**Results for crystals of space group Amm2: shear modulus and volume per atom**

The shear modulus and volume per atom of 8 crystals of space group Amm2 were computed with LAMMPS, using MEAM, and are shown in the following table.

| crystal | shear modulus (GPa) | volume per atom (Å³) |
|---|---|---|
| MnCoNi6 | 82.42 | 11.1 |
| MnFe2Co2Ni7 | 84.77 | 11.3 |
| CoCu | 65.70 | 11.5 |
| Fe4CoNi | 66.38 | 11.6 |
| Co5Pd3 | 132.50 | 12.6 |
| Ti3Ni5 | 58.63 | 12.8 |
| TiAl4Ni | 48.53 | 15.0 |
| Mg5Al3 | 20.43 | 20.7 |

Crystals with a higher shear modulus mostly have a smaller volume per atom. One exception is Co5Pd3. Its shear modulus is higher than that of MnCoNi6 (132.50 GPa against 82.42 GPa), and still its volume per atom, at 12.6 Å³, is larger than that of MnCoNi6, at 11.1 Å³. No crystal in the table exceeds the shear modulus of Co5Pd3, which is 132.50 GPa, and none falls below that of Mg5Al3, which is 20.43 GPa.